Calculated values of change in volume per atom, distance to the site's neighbours and maximum gap near the Fermi level follow for 6 point defects in crystals that contain gallium. Method: HSE06. Program: unnamed code.

| crystal | crystal structure | defect | change in volume (%) | mean distance to neighbours (Å) | max. gap near the Fermi level (eV) |
|---|---|---|---|---|---|
| GaInO3 | P6_3/mmc | 7.14% Al | -0.42 | 1.87 | 3.350 |
| GaN | wurtzite | 4.17% Re | 0.65 | 2.04 | 2.457 |
| GaP | zinc blende | As-doped, cell of 32 atoms | 1.40 | 2.51 | 0.938 |
| GaAgO2 | R-3m | 14.3% Hg | 1.43 | 2.22 | 1.105 |
| Ga2S3 | Cc | Sb-doped, cell of 40 atoms | 2.13 | 2.60 | 1.207 |
| NbGaO4 | C2/m | Se-doped, cell of 36 atoms | 4.01 | 2.36 | 3.155 |

A larger change in volume per atom tends to go with a larger distance to the site's neighbours, though not in every case. GaAgO2 with 14.3% Hg goes against this. Its change in volume per atom is larger than that of As-doped GaP (1.43 % against 1.40 %), yet its distance to the site's neighbours is smaller (2.22 Å against 2.51 Å). The change in volume per atom ranges from -0.42 % for GaInO3 with 7.14% Al to 4.01 % for Se-doped NbGaO4.